Using the unnamed code with PBEsol, I calculated the work function and mean nearest-neighbour distance of 14 films with (001) faces, as listed below.

| crystal | crystal structure | film | work function (eV) | mean nearest-neighbour distance (Å) |
|---|---|---|---|---|
| CoB(001) | Pnma | 5.8 Å | 5.2 | 1.8820 |
| SnBi(001) | Cmce | 9.7 Å | 4.1 | 3.0762 |
| WSiGe(001) | – | 8 Å, Ge at the surface | 4.6 | 2.6098 |
| RuO2(001) | rutile | 6.2 Å | 4.5 | 1.8531 |
| Al2CoNi(001) | P2_1 | 18.3 Å | 4.5 | 2.3703 |
| Nb(001) | bcc | 11.4 Å | 3.6 | 2.7689 |
| Nb2W(001) | I4/mmm | 14.6 Å | 3.9 | 2.7428 |
| PaC2(001) | I4/mmm | 15.2 Å | 4.6 | 1.6817 |
| TiN(001) | rock salt | 18.9 Å | 3.0 | 2.0645 |
| TiSi2(001) | Fddd | 4.3 Å | 4.0 | 2.4703 |
| Y4CrNi3(001) | – | 11 Å, Cr at the surface | 3.3 | 2.6571 |
| CaRu4Sn6(001) | I-42m | 14.7 Å | 4.6 | 2.6590 |
| CrAl(001) | P4/nmm | 11.6 Å | 3.4 | 2.4834 |
| WO2(001) | rutile | 9.3 Å | 3.4 | 1.9497 |

Of all the crystals in the table, SnBi(001) came out with the largest mean nearest-neighbour distance, 3.0762 Å, while PaC2(001) came out with the smallest mean nearest-neighbour distance, 1.6817 Å. There was no clear trend between the work function and the mean nearest-neighbour distance in this set.